The table below collects the electron affinity, band gap and ionisation energy of 8 films that contain arsenic, all of them calculated with PBE+D3(BJ) in PySCF 2.15.1. The geometries on which these values rest were obtained earlier by relaxation with PBEsol.

| crystal | crystal structure | film | electron affinity (eV) | band gap (eV) | ionisation energy (eV) |
|---|---|---|---|---|---|
| Al2AsP(010) | Pmc2_1 | 6.8 Å | 3.82 | 1.4 | 5.250 |
| In2AsP(110) | – | 9 Å, P at the surface | 4.26 | 0.9 | 5.202 |
| Al2B3As5(11-20) | R3m | 7.2 Å | 4.32 | 0.6 | 4.958 |
| AsP(11-20) | R3m | 9.1 Å | 4.69 | 0.2 | 4.907 |
| InAs(110) | – | 9 Å, As at the surface | 4.00 | 0.9 | 4.887 |
| In2AsN(110) | – | 9 Å, N at the surface | 4.67 | 0.2 | 4.832 |
| In3SbAsP(11-20) | P3m1 | 8.7 Å | 3.86 | 0.9 | 4.787 |
| In2SbAs(110) | – | 9 Å, Sb at the surface | 3.74 | 0.7 | 4.393 |

Comparing the band gap with the electron affinity, one finds that a larger band gap goes with a smaller electron affinity in most of the table. A departure from this tendency is seen for In2AsP(110) and In2SbAs(110). Of the two, In2AsP(110) has the larger band gap, 0.9 eV compared with 0.7 eV, whereas its electron affinity, 4.26 eV, is larger than the 3.74 eV of In2SbAs(110).